Below are the bulk modulus, maximum zone-centre phonon frequency without LO shift, volume per atom and formation energy of 14 crystals that contain lead, all computed with PBEsol using the unnamed plane-wave code.

```
crystal                    bulk modulus (GPa)  max. phonon at Γ, no LO shift (cm⁻¹)  volume per atom (Å³)  formation energy (eV/atom)
La2ZrPbO6 (R-3)                            94                                 637.1                16.119                     −2.9268
CaTi2PbO6 (P4mm)                           97                                 833.8                12.076                     −2.7889
Ba2TiPbO6 (Amm2)                          111                                 681.5                14.395                     −2.4747
Cs2Pb2I3Br3 (Pmmm)                         19                                 116.8                44.676                     −1.2773
CsPbI3 (cubic perovskite)                  17                                  77.2                49.073                     −1.1601
CaPb3Se2S2 (P4/mmm)                        57                                 175.1                26.386                     −0.9270
RbPb2AsBr2 (P-6m2)                         30                                 143.3                32.470                     −0.8493
SnPbSeS (R3m)                              57                                 185.1                25.931                     −0.5006
CdPbTeSe (R3m)                             56                                 131.0                27.579                     −0.3957
Co2Sn3Pb (Fmm2)                           109                                 212.3                18.345                     −0.0209
SnPb3 (C2/m)                               49                                  95.0                29.204                     −0.0017
Si5Sn2Pb (Cmm2)                            64                                 415.1                25.360                      0.2271
Si5Pb3 (Pmm2)                              53                                 442.1                26.560                      0.3561
SnPb2C3 (Imm2)                            108                                 602.8                17.474                      1.2185
```

The volume per atom says little about the formation energy in this set of crystals. Crystals that contain oxygen (3 in the table) average −2.7301 eV/atom in formation energy, the rest −0.3028 eV/atom. The highest formation energy belongs to SnPb2C3 at 1.2185 eV/atom, the lowest formation energy to La2ZrPbO6 at −2.9268 eV/atom.